Electronic permittivity, formation energy, maximum zone-centre phonon frequency without LO shift and elastic constant C33 of crystals of space group P3m1

For each of 13 crystals of space group P3m1, we calculated the electronic permittivity, formation energy, maximum zone-centre phonon frequency without LO shift and elastic constant C33 with PBE, using VASP.

```
crystal    electronic relative permittivity  formation energy (eV/atom)  max. phonon at Γ, no LO shift (cm⁻¹)  C33 (GPa)
Si3SnC4                                7.81                       0.120                                   877      457.7
Si5SnC6                                7.58                       0.003                                   908      485.9
Al3As2P                                9.04                      −0.527                                   418      144.8
Al2GaP3                                8.93                      −0.560                                   433      163.2
AlCuNCl                                5.66                      −0.746                                   679      201.6
AlGa2N3                                5.49                      −0.775                                   728      385.5
ScAlInN3                               8.31                      −0.835                                   646      416.6
Al2GaBN4                               5.03                      −0.859                                  1079      502.4
ScAlGa2N4                              5.95                      −0.944                                   741      290.3
Al2GaN3                                5.00                      −1.090                                   758      407.9
LiCuCl2                                3.43                      −1.138                                   327       52.5
YScAlN3                                9.37                      −1.461                                   648      412.7
LuBiO3                                 6.08                      −2.342                                   458      167.0
```

- Crystals with a higher elastic constant C33 tend to have a higher maximum zone-centre phonon frequency without LO shift as well, though not without exceptions.
- The rule does not hold for every pair. Although ScAlInN3 has the higher elastic constant C33 (416.6 GPa, compared with 290.3 GPa for ScAlGa2N4), its maximum zone-centre phonon frequency without LO shift of 646 cm⁻¹ is lower than the 741 cm⁻¹ of ScAlGa2N4.
- LiCuCl2 and Al2GaBN4 mark the lower and upper limits of the elastic constant C33, with 52.5 GPa and 502.4 GPa respectively.